## Calculated extinction coefficient at 193 nm, median optical transition energy and onset of strong absorption of crystals of three elements

Here we compare 11 crystals of three elements by their extinction coefficient at 193 nm, median optical transition energy and onset of strong absorption. The values are not measured but calculated, with r2SCAN+rVV10 (shifted to the HSE06 gap) in VASP.

```
crystal   structure  extinction coefficient at 193 nm  median optical transition energy (eV)  onset of absorption above 10 per μm (eV)
ScFeO3         P4mm                               0.9                                  8.323                                     4.523
PdGeO3         C2/m                               1.1                                  8.481                                     4.368
Ge3SnO6          R3                               0.9                                  8.559                                     4.310
GeSnO3          R-3                               0.8                                  8.181                                     3.985
BiFeO3         P4mm                               1.4                                  7.196                                     3.889
GeSn3O6          R3                               0.8                                  7.698                                     3.878
SnPb5O8         P-1                               1.6                                  6.530                                     3.787
GePb5O8         P-1                               1.5                                  6.438                                     3.539
PdGeS3         C2/m                               1.4                                  5.862                                     2.922
In2Ge2O5      P-3m1                               1.9                                  5.348                                     2.337
PdGeTe3        C2/m                               2.1                                  2.893                                     1.554
```

On the whole, the median optical transition energy is higher where the onset of strong absorption is higher, though the tendency is not without exceptions. The tendency has exceptions. One is ScFeO3, which has a higher onset of strong absorption than Ge3SnO6 (4.523 eV against 4.310 eV) but a median optical transition energy of 8.323 eV, lower than the 8.559 eV of Ge3SnO6. The highest median optical transition energy in the table belongs to Ge3SnO6, at 8.559 eV, and the lowest to PdGeTe3, at 2.893 eV.